For each of 16 point defects in crystals that contain iron, the table records the density of states near the Fermi level and change in volume per atom as calculated with r2SCAN+rVV10 in the unnamed plane-wave code.

```
crystal	crystal structure	defect	DOS within 0.4 eV of the Fermi level (states/eV per atom)	change in volume (%)
AlFeCo2	Heusler	Cd-doped, cell of 32 atoms	0.463	1.79
Fe5SiB2	I4/mcm	Al-doped, cell of 32 atoms	0.539	3.20
FeCo2Ge	Heusler	Sb-doped, cell of 32 atoms	0.330	2.15
FeSi	CsCl type	Co-doped, cell of 32 atoms	0.227	0.24
FeNi3	Cu3Au type	Ru-doped, cell of 32 atoms	0.647	1.01
Zr2Fe	I4/mcm	Cu-doped, cell of 24 atoms	0.936	0.62
Fe4Co3Ni	Im-3m	Mn-doped, cell of 32 atoms	0.556	0.25
Fe2B	I4/mcm	C-doped, cell of 24 atoms	0.458	-0.34
GaFe3	Fm-3m	Co-doped, cell of 32 atoms	0.742	-0.14
FeCo2Si	Heusler	Zn-doped, cell of 32 atoms	0.410	1.22
LaFeSi	P4/nmm	Zn-doped, cell of 24 atoms	0.685	0.61
Fe	fcc	3.7% Co	0.881	-0.28
MnAl2FeRh4	P4/mmm	Co-doped, cell of 32 atoms	0.232	-0.58
Fe3Ge	Fm-3m	Si-doped, cell of 32 atoms	0.764	-0.87
FeGe2	I4/mcm	As-doped, cell of 24 atoms	0.412	0.96
FePt3	P4/mmm	Mn-doped, cell of 32 atoms	0.689	0.25
```

Within this set, knowing the density of states near the Fermi level of a crystal says little about its change in volume per atom.